# Crystals of space group P6/mmm that contain sulfur and their density and volume per atom

The table below holds 6 crystals of space group P6/mmm that contain sulfur. Its columns give the density and volume per atom. The values come from calculations with PBE in VASP 6.6.1. The mean atomic mass follows from the formula, not from the calculations.

| crystal | density (g/cm³) | volume per atom (Å³) | mean atomic mass (u) |
|---|---|---|---|
| Be3S5 | 1.89 | 20.56 | 23.4 |
| MgGa2S5 | 2.08 | 32.30 | 40.5 |
| Be2CdS3 | 3.03 | 20.68 | 37.8 |
| ZnCdSe4S2 | 3.60 | 32.15 | 69.7 |
| Li2Zn3S | 3.77 | 17.79 | 40.3 |
| BeCd3S2 | 4.45 | 25.55 | 68.4 |

The volume per atom is largest for MgGa2S5 (32.30 Å³). It is smallest for Li2Zn3S (17.79 Å³). The volume per atom and the mean atomic mass tend to go together. A larger volume per atom mostly comes with a higher mean atomic mass. Compare Be3S5 with Li2Zn3S. The volume per atom of Be3S5 is larger, 20.56 Å³ against 17.79 Å³. But the mean atomic mass of Be3S5 is lower, 23.4 u against 40.3 u. Split the table into two groups. The 3 crystals that contain beryllium average 22.26 Å³ in volume per atom. The rest average 27.41 Å³. Compare MgGa2S5 with ZnCdSe4S2. The volume per atom is almost equal, 32.30 Å³ against 32.15 Å³. The mean atomic mass, however, is 40.5 u against 69.7 u.